## Formation energy and mean nearest-neighbour distance in crystals of three elements, computed values

For 9 crystals of three elements, formation energy and mean nearest-neighbour distance were computed using PBEsol in VASP, and the results are collected below. Mean atomic mass follows from the chemical formula alone and is given for comparison.

\begin{tabular}{lrrrr}
\hline
crystal & structure & mean atomic mass (u) & formation energy (eV/atom) & mean nearest-neighbour distance (Å) \\
\hline
V3B3N8 & P-6 & 21.2 & -0.69 & 1.6314 \\
SiGeO4 & Cc & 27.5 & -2.27 & 1.6393 \\
Ni2BC & Pmma & 35.1 & 0.24 & 1.8321 \\
MgCuSe2 & R3m & 61.4 & -0.57 & 2.4195 \\
Ge4Sn3C & R3m & 82.3 & 0.36 & 2.3119 \\
TiAlPt & P6\_3/mmc & 90.0 & -0.93 & 2.5879 \\
Mn2CoIr & C2/m & 90.3 & -0.03 & 2.4316 \\
LaMg2Pd9 & R-3m & 95.4 & -0.48 & 2.7170 \\
Cd3Pt3Sn2 & Pm & 145.0 & -0.29 & 2.7110 \\
\hline
\end{tabular}

Between V3B3N8 (1.6314 Å) and LaMg2Pd9 (2.7170 Å) lies the whole spread of mean nearest-neighbour distance in this table. In general, mean atomic mass and mean nearest-neighbour distance go up together here, with a few departures. Ge4Sn3C and MgCuSe2 go against this: Ge4Sn3C has the higher mean atomic mass (82.3 u against 61.4 u), yet its mean nearest-neighbour distance is smaller, 2.3119 Å against 2.4195 Å.